Point defects in crystals that contain magnesium and their maximum atomic spin moment and maximum gap near the Fermi level

For 16 point defects in crystals that contain magnesium, the table gives the maximum atomic spin moment and maximum gap near the Fermi level. These values come from calculations with HSEsol, carried out in VASP. The crystal structures were relaxed beforehand with PBE.

| crystal | crystal structure | defect | max. spin moment of an atom (μB) | max. gap near the Fermi level (eV) |
|---|---|---|---|---|
| Mg2AsI | R3m | As vacancy, cell of 27 atoms | 0.02 | 1.87 |
| MgHgS2 | R3m | Mg vacancy, cell of 27 atoms | 0.16 | 1.30 |
| Mg2GeSnO6 | R3 | Bi-doped, cell of 40 atoms | 0.18 | 1.57 |
| MgO | zinc blende | Li-doped, cell of 32 atoms | 0.18 | 4.49 |
| MgZnO2 | R-3m | Mg vacancy, −1.6% biaxial strain in the (0001) plane, cell of 27 atoms | 0.20 | 3.75 |
| MgZn3Te4 | P-43m | H interstitial, cell of 33 atoms | 0.22 | 1.11 |
| Mg3HgO4 | Cmmm | Hg vacancy, cell of 31 atoms | 0.23 | 1.70 |
| Mg3ZnO4 | R-3m | Mg vacancy (site 2 of 2), cell of 31 atoms | 0.26 | 4.20 |
| MgTe | wurtzite | Mg vacancy, cell of 35 atoms | 0.29 | 2.42 |
| Mg2SeS | P3m1 | Sb-doped, cell of 36 atoms | 0.32 | 1.47 |
| Mg2SiGeN4 | Pc | C-doped, cell of 32 atoms | 0.36 | 2.39 |
| MgCdTe2 | P3m1 | Bi-doped, cell of 36 atoms | 0.36 | 1.00 |
| MgSiO3 | C2/m | Ag-doped, cell of 30 atoms | 0.45 | 2.65 |
| MgF2 | P4_2/mnm | Mg vacancy, cell of 23 atoms | 0.46 | 7.58 |
| MgZn5O6 | Cm | Zn vacancy (site 4 of 5), cell of 23 atoms | 0.49 | 1.67 |
| MgCdS2 | P3m1 | Cu-doped, cell of 36 atoms | 0.50 | 1.64 |

If we set the maximum atomic spin moment against the maximum gap near the Fermi level, no clear pattern emerges for these crystals.